### Calculated mean nearest-neighbour distance and density for crystals that contain caesium

We ran MACE-MPA-0 calculations in MACE for 14 crystals that contain caesium. The table shows the resulting mean nearest-neighbour distance and density.

```
crystal       structure  mean nearest-neighbour distance (Å)  density (g/cm³)
CsLuBr2Cl2          R3m                                2.870              4.4
CsSrI3               Cm                                3.423              3.6
Cs3ClO             Pnma                                3.000              4.1
CsZrAuN2          P-4m2                                2.432              6.7
CsRbSnBr2Cl4      I-4m2                                2.811              3.4
Cs2InAgBr6        Fm-3m                                3.003              4.5
Cs2Ge2I3Br3        Pmmm                                3.118              4.3
CsRb7O4           P-43m                                2.970              4.1
Cs2InCuBr6        Fm-3m                                2.941              4.7
Cs2Na2SiO4          P-1                                2.090              3.8
CsVAs2Te7            C2                                2.750              4.5
Cs4NCl            P-43m                                2.803              2.7
CsRbMg2Cl6        P-6m2                                2.751              2.7
CsAlSiO4         Pna2_1                                1.871              3.5
```

Split the table into two groups. The 5 crystals that contain chlorine have a mean density of 3.5 g/cm³. The rest have a mean of 4.4 g/cm³. Plot mean nearest-neighbour distance against density for these crystals. The points show no clear pattern.